# Calculated minimum direct gap and ionisation energy of films with (110) faces

The table lists the minimum direct gap and ionisation energy of 9 films with (110) faces, calculated with r2SCAN in GPAW.

```
crystal       crystal structure    film  minimum direct gap (eV)  ionisation energy (eV)
Rb2SiF6(110)              Fm-3m  11.9 Å                      7.7                     8.5
RbBr(110)             rock salt   9.9 Å                      4.5                     5.7
TaAlO4(110)              I4_1md   9.2 Å                      3.6                     8.3
Nb2O5(110)                 C2/m   3.7 Å                      3.1                     7.1
AlP(110)            zinc blende  11.6 Å                      2.0                     6.0
AlN(110)              rock salt  15.7 Å                      1.7                     4.7
AlSb(110)           zinc blende  11.0 Å                      1.5                     5.1
SnPbTe2(110)             P4/mmm  12.7 Å                      0.8                     4.3
InN(110)            zinc blende  14.1 Å                      0.4                     5.3
```

Rb2SiF6(110) shows the highest ionisation energy, 8.5 eV, while SnPbTe2(110) shows the lowest ionisation energy, 4.3 eV. In most cases, a higher ionisation energy goes with a larger minimum direct gap. The tendency does not hold for Nb2O5(110) and RbBr(110). The ionisation energy of Nb2O5(110) is higher, 7.1 eV against 5.7 eV, but its minimum direct gap, 3.1 eV, is smaller than that of RbBr(110), 4.5 eV.